## Crystals that contain chlorine and their band gaps

This page gathers band gaps for 8 crystals that contain chlorine. None of these numbers are measured. They come from HSE06@PBE calculations run in GPAW. The crystal structures had been relaxed with r2SCAN before these calculations. We list the mean atomic mass for reference. It is obtained from the formula alone.

```json
[
  {"crystal": "CsCl (rock salt)", "mean atomic mass (u)": 84.18, "band gap (eV)": 6.173},
  {"crystal": "La2Br3Cl3 (P-3)", "mean atomic mass (u)": 77.99, "band gap (eV)": 5.867},
  {"crystal": "Sr2IBrCl2 (P-6m2)", "mean atomic mass (u)": 75.49, "band gap (eV)": 3.929},
  {"crystal": "CsZnCl3 (cubic perovskite)", "mean atomic mass (u)": 60.93, "band gap (eV)": 2.716},
  {"crystal": "Rb2TeCl6 (Fm-3m)", "mean atomic mass (u)": 56.80, "band gap (eV)": 3.331},
  {"crystal": "CsCaCl3 (cubic perovskite)", "mean atomic mass (u)": 55.87, "band gap (eV)": 6.723},
  {"crystal": "CsRb3Li2In2Cl12 (R3m)", "mean atomic mass (u)": 52.91, "band gap (eV)": 4.745},
  {"crystal": "Na2SnCl6 (Fm-3m)", "mean atomic mass (u)": 41.93, "band gap (eV)": 3.675}
]
```

The band gap ranges from 2.716 eV for CsZnCl3 up to 6.723 eV for CsCaCl3. Knowing the mean atomic mass of one of these crystals tells you little about its band gap. Rb2TeCl6 and CsCaCl3 almost match in mean atomic mass, at 56.80 u and 55.87 u, but differ clearly in band gap, at 3.331 eV and 6.723 eV.